Results table: maximum atomic spin moment, band gap on the k-point mesh and formation energy of crystals that contain lead

Calculated with PBE+U in VASP, the maximum atomic spin moment, band gap on the k-point mesh and formation energy of 11 crystals that contain lead are collected in the table below. A gap below 0.1 eV counts as zero.

```
crystal	structure	max. spin moment of an atom (μB)	gap on the k-point mesh (eV)	formation energy (eV/atom)
Li11Gd2Pb5	P-3m1	6.99	0.0	-0.29
Fe2Pb2O7	Ima2	4.25	0.0	-1.35
MnPbO2	R-3m	4.60	0.3	-1.53
GdNi5Pb	P6_3/mmc	6.92	0.0	-0.20
NiGe2Pb2O7	P2_12_12	1.80	2.4	-1.78
NaVPbO4	Pnma	0.00	2.4	-2.15
CaVPbO5	C2/m	0.00	0.4	-2.38
Eu5Ir3Pb2	I2_13	6.77	0.0	-0.31
Cr3PbO4F6	Fm-3m	2.49	0.0	-2.16
MnPbBiO5	C2/m	1.98	0.7	-1.53
BaEuPbP2	Cmc2_1	6.73	0.4	-0.77
```

Mean maximum atomic spin moment: 2.16 μB for the 7 crystals that contain oxygen, 6.85 μB for all others. By and large, maximum atomic spin moment increases along with formation energy across these crystals. Compare NiGe2Pb2O7 with Cr3PbO4F6. The formation energy of NiGe2Pb2O7 is higher (-1.78 eV/atom against -2.16 eV/atom), yet its maximum atomic spin moment (1.80 μB) is smaller than that of Cr3PbO4F6 (2.49 μB).